### Calculated mean nearest-neighbour distance, effective hole mass and formation energy of crystals of four elements

For 11 crystals of four elements, the mean nearest-neighbour distance, effective hole mass and formation energy come from calculations with PBE in VASP 6.6.1. The table collects them.

| crystal | mean nearest-neighbour distance (Å) | hole mass (mₑ) | formation energy (eV/atom) |
|---|---|---|---|
| Li6LaYAs4 (P2/m) | 2.6562 | 0.35 | −1.018 |
| LaSc2AlN4 (P2/m) | 2.2036 | 0.41 | −1.252 |
| Mg2Cd4TeS5 (P3m1) | 2.5408 | 0.43 | −0.796 |
| ZnCdSn2O4 (P4mm) | 2.1646 | 0.51 | −1.240 |
| HfTiPb2O6 (Amm2) | 2.0326 | 0.55 | −2.453 |
| Mg3Zn2CdS6 (Pm) | 2.4165 | 0.57 | −1.067 |
| Ba7SrZn4S12 (Pm) | 2.6350 | 0.67 | −1.657 |
| Cs4In3TlI8 (P-3m1) | 3.6665 | 1.55 | −1.114 |
| NaLaZr2O6 (Pmma) | 2.1686 | 1.87 | −3.215 |
| LuGa2InO6 (R3) | 2.0548 | 1.97 | −2.157 |
| Ta2AgHO6 (R3) | 1.8497 | 3.01 | −1.886 |

The mean nearest-neighbour distance is largest for Cs4In3TlI8 (3.6665 Å) and smallest for Ta2AgHO6 (1.8497 Å). The mean nearest-neighbour distance and the formation energy tend to rise together. A larger mean nearest-neighbour distance usually comes with a higher formation energy.

Cs4In3TlI8 and Mg2Cd4TeS5 break the tendency. With 3.6665 Å, Cs4In3TlI8 has a larger mean nearest-neighbour distance than Mg2Cd4TeS5, which has 2.5408 Å. Yet the formation energy of Cs4In3TlI8, −1.114 eV/atom, is lower than that of Mg2Cd4TeS5, −0.796 eV/atom. A similar mean nearest-neighbour distance does not mean a similar formation energy. ZnCdSn2O4 has 2.1646 Å and NaLaZr2O6 has 2.1686 Å, but their formation energies are −1.240 eV/atom and −3.215 eV/atom.